**Electron affinity, ionisation energy and surface energy for a set of films with (110) faces**

This section reports the electron affinity, ionisation energy and surface energy of 10 films with (110) faces. The values were computed at the r2SCAN level using GPAW.

| crystal | crystal structure | film | electron affinity (eV) | ionisation energy (eV) | surface energy (J/m²) |
|---|---|---|---|---|---|
| ZnS(110) | zinc blende | 15.4 Å | 3.447 | 6.315 | 0.5 |
| PbSe(110) | rock salt | 13.2 Å | 3.595 | 4.781 | 0.3 |
| SiO2(110) | I-42d | 7.1 Å | 3.958 | 8.324 | 2.1 |
| AlSb(110) | zinc blende | 8.7 Å | 4.083 | 5.135 | 0.6 |
| AlP(110) | zinc blende | 7.7 Å | 4.223 | 6.029 | 1.0 |
| CdSnAs2(110) | I-42d | 8.6 Å | 4.296 | 5.176 | 0.6 |
| ZnSnSb2(110) | I-42d | 8.9 Å | 4.483 | 4.724 | 0.5 |
| ZnSiP2(110) | I-42d | 5.7 Å | 5.191 | 5.687 | 1.0 |
| Cd2Sn3O8(110) | C2/m | 10.9 Å | 5.428 | 6.974 | 1.2 |
| SnO2(110) | rutile | 13.5 Å | 6.441 | 7.828 | 1.3 |

The table shows a tendency for the ionisation energy to grow as the surface energy grows. AlSb(110) and ZnS(110) run against this tendency. AlSb(110) has the higher surface energy (0.6 J/m² against 0.5 J/m²), yet its ionisation energy is lower (5.135 eV against 6.315 eV). The 3 crystals that contain oxygen have a mean surface energy of 1.5 J/m². For the others, the mean is 0.6 J/m². The surface energy ranges from 0.3 J/m² for PbSe(110) to 2.1 J/m² for SiO2(110).